Using CP2K with PBE, the densities of states near the Fermi level were calculated for 7 crystals that contain gallium, and the results are collected below. The geometries were not optimised in these runs but taken from relaxations performed with PBEsol. The values of mean atomic mass derive from the composition, not from the calculations.

\begin{tabular}{lrrr}
\hline
crystal & structure & mean atomic mass (u) & DOS within 0.2 eV of the Fermi level (states/eV per atom) \\
\hline
CeGa2Co2 & I4/mmm & 79.49 & 1.49 \\
ScTaAlGa & Pmm2 & 80.65 & 0.64 \\
Hf2Ga3Au3 & Amm2 & 144.63 & 0.51 \\
ZnGa4Ni & C2/m & 67.16 & 0.32 \\
Ga3Ni2 & P-3m1 & 65.31 & 0.27 \\
Ga2CuSiN4 & P-6m2 & 35.89 & 0.17 \\
Ga2CO & R3m & 41.86 & 0.13 \\
\hline
\end{tabular}

In terms of density of states near the Fermi level, CeGa2Co2 (1.49 states/eV per atom) and Ga2CO (0.13 states/eV per atom) mark the two ends of the range. As a rule, though not without exception, the crystals with a higher density of states near the Fermi level also show a higher mean atomic mass. The tendency does not hold for CeGa2Co2 and Hf2Ga3Au3. Although CeGa2Co2 has a higher density of states near the Fermi level (1.49 states/eV per atom, against 0.51 states/eV per atom for Hf2Ga3Au3), its mean atomic mass of 79.49 u is lower than the 144.63 u of Hf2Ga3Au3.